# Table of band gap on the k-point mesh, volume per atom and net spin moment per atom for crystals that contain silver

For 11 crystals that contain silver I give here the band gap on the k-point mesh, volume per atom and net spin moment per atom. The values come from my own calculations with PBE+U, run in VASP. A gap below 0.1 eV counts as zero. I did not calculate the mean atomic mass: it follows from the formula alone.

```
crystal,mean atomic mass (u),gap on the k-point mesh (eV),volume per atom (Å³),net moment per atom (μB)
V3FeAg2O10 (Pm),36.5,0.3,14.0,0.31
CaCrAg2F7 (Ima2),40.1,1.9,15.9,0.27
VGaAgO4 (Imma),41.8,0.7,12.1,0.00
FeAgGeO4 (P6_222),42.9,1.7,16.9,0.24
InCoAg2F7 (Imma),47.5,1.1,15.1,0.27
VCdAgO4 (Pnma),47.9,1.9,14.1,0.00
FeAgSbO4 (P4_322),49.9,0.1,13.3,0.00
TaNi3Ag2O8 (R-3m),50.1,0.0,12.2,0.21
Co2Cu3Ag8O10 (Cm),57.9,0.0,14.8,0.00
GdAg3Si2 (Imma),89.5,0.0,19.2,1.25
Eu3Ag6Pb5 (Pmmn),152.8,0.0,26.7,1.54
```

Taking only the 7 crystals that contain oxygen, I get a mean net spin moment per atom of 0.11 μB. For the rest the mean is 0.83 μB. I see a general tendency for the volume per atom to be larger in crystals whose net spin moment per atom is larger. V3FeAg2O10 has a larger net spin moment per atom than FeAgGeO4 (0.31 μB against 0.24 μB), yet its volume per atom is smaller: 14.0 Å³ against 16.9 Å³.